For 6 crystals of space group I-4m2 that contain cobalt we calculated the density, formation energy, lattice parameter a and Fermi velocity with PBEsol in Quantum ESPRESSO, and the table collects those values.

| crystal | density (g/cm³) | formation energy (eV/atom) | a (Å) | mean Fermi velocity (×10⁵ m/s) |
|---|---|---|---|---|
| Co2PtIr | 16.69 | 0.04 | 3.6740 | 2.687 |
| Fe2CoNi | 8.78 | 0.01 | 3.4688 | 2.997 |
| CoCuPt2 | 16.20 | -0.03 | 3.6993 | 2.760 |
| CoNiPt2 | 16.33 | -0.06 | 3.6881 | 2.960 |
| FeCoPt2 | 15.92 | -0.13 | 3.7366 | 3.113 |
| TaAl2Co | 8.66 | -0.18 | 3.8073 | 3.186 |

The lattice parameter a spans from 3.4688 Å for Fe2CoNi up to 3.8073 Å for TaAl2Co. There's a tendency here in the other direction. Where the lattice parameter a is larger, the formation energy is usually lower. If you compare Co2PtIr with Fe2CoNi, it goes against the trend. Co2PtIr has the larger lattice parameter a (3.6740 Å against 3.4688 Å), and still its formation energy (0.04 eV/atom) is higher than that of Fe2CoNi (0.01 eV/atom).